## Distance to the site's neighbours and change in volume per atom for a set of point defects in crystals that contain silicon

For 6 point defects in crystals that contain silicon, the distance to the site's neighbours and change in volume per atom were calculated with PBE, using VASP, and are given in the following table.

| crystal | crystal structure | defect | mean distance to neighbours (Å) | change in volume (%) |
|---|---|---|---|---|
| Si2GeSn | R3m | Bi-doped, cell of 28 atoms | 2.809 | 2.2 |
| SiSn | R3m | 20% Ga | 2.638 | 0.8 |
| WSiGe | Cm | 16.7% Bi | 2.831 | 4.7 |
| Mg2SiSnN4 | I-4 | Bi-doped, cell of 32 atoms | 2.385 | 4.0 |
| VNiSi | half-Heusler | Ti-doped, cell of 24 atoms | 2.382 | 0.7 |
| Si3SnC4 | P3m1 | Sc-doped, +1.5% biaxial strain in the (0001) plane, cell of 32 atoms | 2.156 | 0.7 |

Crystals with a larger distance to the site's neighbours tend to have a larger change in volume per atom as well. A counterexample is provided by Bi-doped Si2GeSn and Bi-doped Mg2SiSnN4. The distance to the site's neighbours is 2.809 Å for Bi-doped Si2GeSn and 2.385 Å for Bi-doped Mg2SiSnN4, so that of Bi-doped Si2GeSn is larger. The change in volume per atom is 2.2 % for Bi-doped Si2GeSn and 4.0 % for Bi-doped Mg2SiSnN4, so that of Bi-doped Si2GeSn is smaller. The distance to the site's neighbours ranges from 2.156 Å for Sc-doped Si3SnC4 to 2.831 Å for WSiGe with 16.7% Bi.